For 9 films with (001) faces we calculated band gap, surface energy, electron affinity and ionisation energy with r2SCAN, using the unnamed code, and collected the results in the table.

```
crystal        crystal structure    film  band gap (eV)  surface energy (J/m²)  electron affinity (eV)  ionisation energy (eV)
RuWO4(001)               P-42_1m  17.0 Å           0.28                  1.792                    5.46                    5.74
SnO2(001)                   Pbcn   5.2 Å           1.46                  1.567                    6.14                    7.60
YSc2N3(001)                 Cmcm   4.7 Å           1.05                  1.105                    2.15                    3.20
Li4HN(001)                I4_1/a   7.4 Å           1.23                  0.866                    1.21                    2.44
Sr5TeSe4(001)               I4/m   9.4 Å           2.66                  0.380                    2.04                    4.69
Ag2SO3(001)               P2_1/c   4.7 Å           2.75                  0.357                    3.34                    6.09
BaO2(001)                 I4/mmm  10.3 Å           2.84                  0.345                    1.75                    4.59
CaBr2(001)                rutile   8.8 Å           5.05                  0.344                    1.88                    6.93
InCl(001)                   Cmcm  20.3 Å           1.76                  0.141                    3.23                    4.99
```

In most pairs, the crystal with the higher ionisation energy also has the larger electron affinity. An exception appears with CaBr2(001) (ionisation energy 6.93 eV, electron affinity 1.88 eV) and InCl(001) (ionisation energy 4.99 eV, electron affinity 3.23 eV): the crystal with the higher ionisation energy, CaBr2(001), has the smaller electron affinity. For the electron affinity, the two ends of the table are Li4HN(001) at 1.21 eV and SnO2(001) at 6.14 eV. For the 4 crystals that contain oxygen, the mean electron affinity is 4.17 eV. For all other crystals it is 2.10 eV.